Below we give the minimum direct gaps for 9 crystals of space group R3m, as calculated with optB86b-vdW in VASP. The geometries stem from an earlier relaxation at the r2SCAN level. The mean atomic mass does not come from the calculations but follows directly from the formula.

```
crystal,minimum direct gap (eV),mean atomic mass (u)
KClO3,5.16,25
Mg4CdSe2S3,2.10,46
Zn4CdSe2S3,1.24,63
Lu2YAlN4,1.14,65
Ga3B2P5,0.74,39
Cd5Se2S3,0.60,82
Si3Ge5,0.53,56
Zn5Te2Se3,0.47,82
Al2In3As5,0.18,77
```

A higher mean atomic mass mostly goes with a smaller minimum direct gap in this set. One exception is Zn4CdSe2S3: its mean atomic mass is higher than that of Ga3B2P5 (63 u against 39 u), yet its minimum direct gap is larger (1.24 eV against 0.74 eV). Another exception involves Si3Ge5 and Lu2YAlN4. Here Lu2YAlN4 shows the higher mean atomic mass, 65 u against 56 u, and nevertheless a larger minimum direct gap, 1.14 eV against 0.53 eV for Si3Ge5. The minimum direct gap ranges from 0.18 eV for Al2In3As5 to 5.16 eV for KClO3.